## Elastic constant C12, shear modulus, lattice parameter a and elastic constant C11 in a set of crystals with the half-Heusler structure

This table collects PET-OMat-S results for the elastic constant C12, shear modulus, lattice parameter a and elastic constant C11 of 8 crystals with the half-Heusler structure. I performed the calculations with UPET.

| crystal | C12 (GPa) | shear modulus (GPa) | a (Å) | C11 (GPa) |
|---|---|---|---|---|
| CoPdSi | 103.91 | 56.7 | 5.5048 | 295.58 |
| VFeSb | 84.92 | 61.0 | 5.7875 | 280.75 |
| HfCoSi | 101.34 | 56.6 | 5.7820 | 229.46 |
| TaGaPt | 137.92 | 61.6 | 6.0618 | 222.72 |
| HfAlAu | 100.76 | 49.5 | 6.2819 | 183.02 |
| MgCuSn | 49.82 | 29.9 | 6.2338 | 106.08 |
| MgAuSn | 57.43 | 10.1 | 6.5205 | 72.55 |
| MgAgSn | 45.56 | 15.7 | 6.5571 | 68.27 |

MgAgSn shows the largest lattice parameter a in the table, 6.5571 Å, while CoPdSi shows the smallest, 5.5048 Å. Crystals with a higher elastic constant C11 tend to have a smaller lattice parameter a. An exception is found for VFeSb and HfCoSi: the elastic constant C11 of VFeSb is higher (280.75 GPa against 229.46 GPa), yet its lattice parameter a is larger (5.7875 Å against 5.7820 Å). I find a mean lattice parameter a of 6.4371 Å for the 3 crystals that contain tin, and of 5.8836 Å for all others.